Current results on volume per atom, Young's modulus, elastic constant C44 and density for crystals of two elements

So far I have finished 9 crystals of two elements. The table shows their volume per atom, Young's modulus, elastic constant C44 and density, all calculated with PBEsol in GPAW.

| crystal | structure | volume per atom (Å³) | Young's modulus (GPa) | C44 (GPa) | density (g/cm³) |
|---|---|---|---|---|---|
| TiNi3 | Cu3Au type | 11.3 | 282 | 135.02 | 8.237 |
| LiZn | Fd-3m | 14.0 | 74 | 51.24 | 4.290 |
| TaCd3 | Cu3Au type | 18.7 | 146 | 72.57 | 11.486 |
| Si5Sn3 | P-43m | 25.0 | 105 | 51.83 | 4.122 |
| VS | I4_1md | 12.9 | 294 | 112.38 | 5.360 |
| CaAl2 | I4/mmm | 21.7 | 46 | 38.17 | 2.404 |
| CsCl | CsCl type | 33.6 | 28 | 9.46 | 4.165 |
| MgZr3 | Cu3Au type | 21.5 | 115 | 57.33 | 5.757 |
| MgO | zinc blende | 12.0 | 120 | 79.07 | 2.786 |

Among these results, CsCl has the lowest elastic constant C44 (9.46 GPa) and TiNi3 the highest elastic constant C44 (135.02 GPa). On the whole, a higher Young's modulus is mostly found in the crystals whose elastic constant C44 is higher. I note an exception in TiNi3 compared with VS: its elastic constant C44 is higher (135.02 GPa versus 112.38 GPa), while its Young's modulus is lower (282 GPa versus 294 GPa).